Calculations with mBJ in VASP 6.6.1 provide the effective electron mass and band gap of the 13 crystals that contain aluminium compiled below. Geometries were taken from a prior relaxation with PBEsol. The mean atomic mass is not a result of the calculations but follows directly from the chemical formula.

```
crystal,mean atomic mass (u),electron mass (mₑ),band gap (eV)
Al3Ga4As7 (C2),63.16,0.1,2.04
ZnAlInSe4 (I-4),74.72,0.2,2.45
Al4Sb3As (P-43m),68.52,0.2,1.36
Al3BiO6 (Pm),38.59,0.9,1.70
YAlN2 (P-4m2),35.98,0.4,2.13
AlGaCdS4 (I-4),48.19,0.3,3.72
AlGa2InO6 (R3),37.72,0.3,4.65
Al2GaInSb2As2 (Pm),78.98,0.1,0.76
TaAlO4 (P2_1),45.32,2.7,4.30
GaAl3As4 (P-43m),56.29,0.2,1.88
ScAl2GaO6 (Imm2),26.46,0.9,4.59
AlGaIn2O6 (P-6m2),42.23,0.3,3.90
ScAl2InO6 (Imm2),30.97,0.6,4.34
```

Across the table, mean atomic mass and band gap tend to run in opposite directions: crystals with a higher mean atomic mass mostly have a smaller band gap. Comparing ZnAlInSe4 with Al3BiO6 gives a counterexample. The mean atomic mass of ZnAlInSe4 (74.72 u) exceeds that of Al3BiO6 (38.59 u), while the band gap of ZnAlInSe4 (2.45 eV) is larger than that of Al3BiO6 (1.70 eV). The smallest band gap in the table is that of Al2GaInSb2As2 (0.76 eV), and the largest band gap is that of AlGa2InO6 (4.65 eV).